**Crystals of space group R3m and their effective electron mass and band gap**

Each row is one of 13 crystals of space group R3m. The columns give the effective electron mass and band gap. These are calculated values (LAK, VASP). We did not relax the structures with the same method. The relaxation was done before, with PBE.

| crystal | electron mass (mₑ) | band gap (eV) |
|---|---|---|
| Ga7As2P5 | 0.222 | 1.882 |
| TiSnPb2O6 | 1.100 | 3.139 |
| Mg3Cd5SeS7 | 0.243 | 2.147 |
| Al4InN5 | 0.361 | 1.948 |
| HgPbTeSe | 0.074 | 0.378 |
| Cu4SnAs10 | 0.181 | 0.318 |
| Sc4InN5 | 0.383 | 2.439 |
| Ga4InAs5 | 0.044 | 0.551 |
| Al2In2AsP3 | 0.323 | 2.086 |
| ZnPbTeSe | 0.456 | 0.939 |
| CdPbTeSe | 0.191 | 0.582 |
| CsRbCl2O6 | 1.509 | 5.918 |
| HfTiPb2O6 | 1.458 | 3.182 |

The effective electron mass is largest for CsRbCl2O6 (1.509 mₑ) and smallest for Ga4InAs5 (0.044 mₑ). Crystals with a larger effective electron mass tend to have a larger band gap as well. The trend is not strict. For ZnPbTeSe the effective electron mass is 0.456 mₑ, for Mg3Cd5SeS7 it is 0.243 mₑ. So ZnPbTeSe has the larger effective electron mass. But the band gap of ZnPbTeSe (0.939 eV) is smaller than that of Mg3Cd5SeS7 (2.147 eV).